Calculations with PBE in VASP supplied the work function and density of states near the Fermi level shown for the 13 films with (110) faces that contain carbon in this table. Atomic positions and cells were taken from a prior relaxation with PBEsol.

| crystal | crystal structure | film | work function (eV) | DOS within 0.2 eV of the Fermi level (states/eV per atom) |
|---|---|---|---|---|
| Si2GeC(110) | Pmn2_1 | 9.2 Å | 4.29 | 0.233 |
| TaC(110) | – | 8 Å, Ta at the surface | 4.13 | 0.335 |
| Ta3Nb2C5(110) | – | 8 Å, Nb at the surface | 3.97 | 0.362 |
| NbC(110) | zinc blende | 6.8 Å | 3.93 | 0.309 |
| TiC(110) | rock salt | 9.1 Å | 3.79 | 0.391 |
| Zr4TaC5(110) | I4/mmm | 9.2 Å | 3.65 | 0.199 |
| TiTaC2(110) | P4/mmm | 4.4 Å | 3.54 | 0.364 |
| ZrVC2(110) | P4/mmm | 8.9 Å | 3.54 | 0.363 |
| TaNbC2(110) | P4/mmm | 8.9 Å | 3.53 | 0.385 |
| Hf6Al2CN(110) | C2/m | 12.7 Å | 3.36 | 0.761 |
| Ti2CN(110) | P4/mmm | 4.2 Å | 3.06 | 0.378 |
| ZrTaCN(110) | P4/mmm | 9.0 Å | 2.83 | 0.414 |
| Zr2CO(110) | P4/mmm | 9.2 Å | 2.68 | 0.404 |

The density of states near the Fermi level ranges from 0.199 states/eV per atom for Zr4TaC5(110) to 0.761 states/eV per atom for Hf6Al2CN(110). On the whole, the work function runs against the density of states near the Fermi level. Where the density of states near the Fermi level is higher, the work function is usually smaller. Not every pair follows it, however. For TaC(110) the density of states near the Fermi level is 0.335 states/eV per atom and for Zr4TaC5(110) it is 0.199 states/eV per atom, so TaC(110) has the higher density of states near the Fermi level, but its work function of 4.13 eV is larger than the 3.65 eV found for Zr4TaC5(110). A mean density of states near the Fermi level of 0.518 states/eV per atom is found for the 3 crystals that contain nitrogen, compared with 0.335 states/eV per atom for all other entries.